We calculate the work function and surface energy of 9 films that contain hafnium with PBE in SIESTA, and the following table reports the results.

```
crystal          crystal structure    film  work function (eV)  surface energy (J/m²)
Zr2HfN3(010)                  Pmmn   4.6 Å                 2.0                    1.5
Hf2CN(010)                    Pmmn   4.6 Å                 2.2                    1.8
HfTiN(100)                    Cmmm  10.4 Å                 2.9                    2.2
HfMoP(10-10)                 P-62m  18.0 Å                 3.5                    2.3
HfNbN2(11-20)                P-6m2   6.1 Å                 3.5                    2.4
Hf2Cd(001)                  I4/mmm  20.6 Å                 3.6                    2.7
HfTi2N3(10-10)               P-3m1  10.7 Å                 3.7                    2.6
HfTa2Mo2C5(110)               C2/m  11.9 Å                 3.7                    3.0
HfCoNiSi2(100)               I-4m2   5.5 Å                 4.3                    2.5
```

For the work function, HfCoNiSi2(100) marks the upper end of the table at 4.3 eV, and Zr2HfN3(010) marks the lower end at 2.0 eV. The table shows a general tendency for the work function to rise as the surface energy rises. Compare Hf2Cd(001) with HfCoNiSi2(100). The surface energy of Hf2Cd(001) is higher (2.7 J/m² against 2.5 J/m²), while its work function is smaller (3.6 eV against 4.3 eV). For the 5 crystals that contain nitrogen, the work function averages 2.9 eV. The remaining crystals average 3.8 eV.